A comparison of defect formation energy, outward shift of the neighbours, density of states near the Fermi level and maximum shift of a host atom across point defects in crystals that contain nickel

For 12 point defects in crystals that contain nickel, the defect formation energy, outward shift of the neighbours, density of states near the Fermi level and maximum shift of a host atom were calculated with PBE, using VASP 6.6.1, and the results are collected in the following table.

```
crystal       crystal structure                                                defect  defect formation energy (eV)  mean outward shift of neighbours (Å)  DOS within 0.4 eV of the Fermi level (states/eV per atom)  max. shift of a host atom (Å)
TiNiSi4                    R-3m    Ni-on-Si antisite (10-fold site), cell of 24 atoms                         -0.34                                 -0.02                                                      0.382                          0.105
Al5Ni2                 P6_3/mmc            Ni vacancy (9-fold site), cell of 27 atoms                          0.30                                 -0.05                                                      0.384                          0.145
LiAl2Ni                 Heusler                          Li vacancy, cell of 31 atoms                          0.34                                 -0.11                                                      0.274                          0.108
Ti2TaAl11Ni2               P4mm   Ti-on-Ni antisite (next to 12 Al), cell of 32 atoms                          0.51                                  0.05                                                      0.493                          0.123
NiPt3Si4                   I4mm  Si vacancy (next to 1 Ni and 5 Pt), cell of 31 atoms                          0.72                                  0.03                                                      0.204                          0.120
NiAs                  NiAs type                          Ni vacancy, cell of 31 atoms                          0.72                                 -0.04                                                      0.588                          0.121
NiSbTe4                    P2/m                          Ni vacancy, cell of 23 atoms                          1.08                                  0.21                                                      0.608                          0.464
CoNi3Si8                 I4/mmm                          Si vacancy, cell of 23 atoms                          1.40                                  0.01                                                      0.266                          0.069
Al3Ni2                    P-3m1            Al vacancy (6-fold site), cell of 29 atoms                          1.80                                 -0.05                                                      0.352                          0.058
Ni2SbAs                   P-6m2                   As-on-Ni antisite, cell of 32 atoms                          1.94                                  0.12                                                      0.561                          0.194
FeNiSi4                    R-3m                   Si-on-Ni antisite, cell of 24 atoms                          2.20                                  0.11                                                      0.369                          0.116
LaNi2P2                  I4/mmm                           P vacancy, cell of 24 atoms                          2.32                                  0.28                                                      0.528                          0.346
```

Crystals with a larger maximum shift of a host atom tend, on the whole, to have a higher density of states near the Fermi level as well. One departure concerns the Si vacancy in NiPt3Si4 and the Ni-on-Si antisite in TiNiSi4. With a maximum shift of a host atom of 0.120 Å, the Si vacancy in NiPt3Si4 exceeds the Ni-on-Si antisite in TiNiSi4 (0.105 Å), while its density of states near the Fermi level, at 0.204 states/eV per atom, is lower than that of the Ni-on-Si antisite in TiNiSi4, at 0.382 states/eV per atom. The maximum shift of a host atom ranges from 0.058 Å for the Al vacancy in Al3Ni2 to 0.464 Å for the Ni vacancy in NiSbTe4. Although the maximum shift of a host atom of the Si vacancy in NiPt3Si4 (0.120 Å) is close to that of the Ni vacancy in NiAs (0.121 Å), their density of states near the Fermi level differs markedly: 0.204 states/eV per atom against 0.588 states/eV per atom. The energies quoted refer to neutral defects and to exchange of atoms with the pure elements.